This page collects density of states near the Fermi level, work function and surface energy for 7 films with (10-10) faces. All values come from PBEsol calculations in VASP 6.6.1.

\begin{tabular}{lrrrrr}
\hline
crystal & crystal structure & film & DOS within 0.2 eV of the Fermi level (states/eV per atom) & work function (eV) & surface energy (J/m²) \\
\hline
La(10-10) & hcp & 9.5 Å & 1.87 & 3.1 & 0.9 \\
NiSb(10-10) & NiAs type & 6.8 Å & 0.83 & 4.7 & 1.1 \\
PtSn(10-10) & NiAs type & 3.6 Å & 0.51 & 4.5 & 1.1 \\
Zr(10-10) & hcp & 16.5 Å & 1.20 & 3.9 & 1.8 \\
Tc(10-10) & hcp & 4.7 Å & 1.16 & 4.6 & 2.9 \\
ReB2(10-10) & P6\_3/mmc & 5.0 Å & 0.36 & 4.7 & 3.4 \\
ZrTa2C3(10-10) & P-3m1 & 5.5 Å & 0.54 & 4.6 & 4.0 \\
\hline
\end{tabular}

As a rule, where the density of states near the Fermi level is higher, the work function is smaller. The tendency does not hold for NiSb(10-10) and PtSn(10-10). With 0.83 states/eV per atom against 0.51 states/eV per atom, NiSb(10-10) has the higher density of states near the Fermi level, yet its work function (4.7 eV) is larger than that of PtSn(10-10) (4.5 eV). At the top of the range for density of states near the Fermi level stands La(10-10) with 1.87 states/eV per atom. At the bottom stands ReB2(10-10) with 0.36 states/eV per atom.